This page collects calculated surface energy and mean nearest-neighbour distance for 11 films with (11-20) faces. The calculations used PBEsol in SIESTA.

```
crystal          crystal structure    film  surface energy (J/m²)  mean nearest-neighbour distance (Å)
TiBeB(11-20)                 P-6m2   9.8 Å                    3.8                                2.019
NiPdBi2(11-20)               P-3m1   8.5 Å                    1.0                                2.654
NiTeSe(11-20)                 P3m1   9.3 Å                    0.9                                2.381
TaAgO3(11-20)                 R-3c   5.5 Å                    0.9                                1.955
TaHgS2(11-20)                 R-3m   5.0 Å                    0.9                                2.533
KYS2(11-20)                   R-3m   8.1 Å                    0.8                                2.738
MgCdS2(11-20)                 P3m1   4.1 Å                    0.5                                2.416
Bi(11-20)                     R-3m  11.4 Å                    0.5                                3.006
GaInBiSb(11-20)                R3m   6.8 Å                    0.4                                2.758
GaInSb2(11-20)                P3m1   4.5 Å                    0.4                                2.672
TlSbPBr(11-20)                 R3m   7.9 Å                    0.3                                2.754
```

The mean nearest-neighbour distance ranges from 1.955 Å for TaAgO3(11-20) to 3.006 Å for Bi(11-20). In this table, the mean nearest-neighbour distance tends to drop as the surface energy rises. The tendency does not hold for NiPdBi2(11-20) compared with NiTeSe(11-20). NiPdBi2(11-20) has the higher surface energy, 1.0 J/m² against 0.9 J/m². Its mean nearest-neighbour distance of 2.654 Å is still larger than the 2.381 Å of NiTeSe(11-20).